Volume per atom and density of crystals with the hcp structure

The table below lists the volume per atom and density of 6 crystals with the hcp structure. All values were calculated with PBE+D3(BJ) in VASP 6.6.1.

| crystal | volume per atom (Å³) | density (g/cm³) |
|---|---|---|
| Zn | 14.36 | 7.56 |
| Se | 21.29 | 6.16 |
| Mg | 21.69 | 1.86 |
| Mo | 15.66 | 10.17 |
| Nb | 17.91 | 8.61 |
| Sr | 52.73 | 2.76 |

The highest density in the table was found for Mo, at 10.17 g/cm³, while the lowest density was that of Mg, at 1.86 g/cm³. Crystals with a larger volume per atom tended to have a lower density.

Mo and Zn went against this. With 15.66 Å³, Mo had a larger volume per atom than Zn, which had 14.36 Å³. Even so, the density of Mo, 10.17 g/cm³, was higher than that of Zn, 7.56 g/cm³. The mean atomic mass explained why Mo was denser than Zn despite taking up more volume per atom: it was 95.95 u for Mo against 65.38 u for Zn. Although the volume per atom of Se (21.29 Å³) was very close to that of Mg (21.69 Å³), the density was clearly different: 6.16 g/cm³ for Se and 1.86 g/cm³ for Mg.